**Calculated minimum direct gaps for crystals of space group C2**

For 10 crystals of space group C2, I give the minimum direct gaps below. These are calculated values, obtained with PBEsol as implemented in GPAW. The mean atomic mass needs no calculation. It is fixed by the formula.

```
crystal   mean atomic mass (u)  minimum direct gap (eV)
AlB2BiO6                 35.36                     4.42
SiSe2                    62.01                     1.58
ZrHfO4                   55.62                     4.75
Nb2Pb3O8                 71.95                     3.30
Cu5Au3O4                 81.05                     0.25
Si3GeC2                  30.15                     0.36
V2Pb3O8                  65.50                     2.67
WSiGe2O8                 40.43                     1.48
Li6HS2Cl                 14.22                     3.80
Ta2Pb3O8                 85.50                     2.99
```

Of all entries, ZrHfO4 shows the largest minimum direct gap, 4.75 eV. At the other end is Cu5Au3O4, with 0.25 eV. In this table, the mean atomic mass and the minimum direct gap show no clear relation. Replacing one element by the next in its group does not move the minimum direct gap in a single direction: V2Pb3O8 2.67 eV, Nb2Pb3O8 3.30 eV, Ta2Pb3O8 2.99 eV. For the 3 entries that contain silicon, the mean minimum direct gap comes to 1.14 eV. For the others it is 3.17 eV.